We report the band gap and Young's modulus of 6 crystals that contain thallium, calculated at the PBEsol level with CP2K 2026.2.

| crystal | band gap (eV) | Young's modulus (GPa) |
|---|---|---|
| GaTlAsP (R3m) | 0.00 | 81.0 |
| ScTlSe2 (R-3m) | 0.39 | 72.0 |
| LuTlSe2 (R-3m) | 0.78 | 68.5 |
| InTlSeS (R3m) | 0.00 | 59.8 |
| LaTlSe2 (R-3m) | 1.25 | 54.9 |
| Li2TlCd (F-43m) | 0.00 | 48.0 |

In this table, the Young's modulus and the band gap show no clear relation.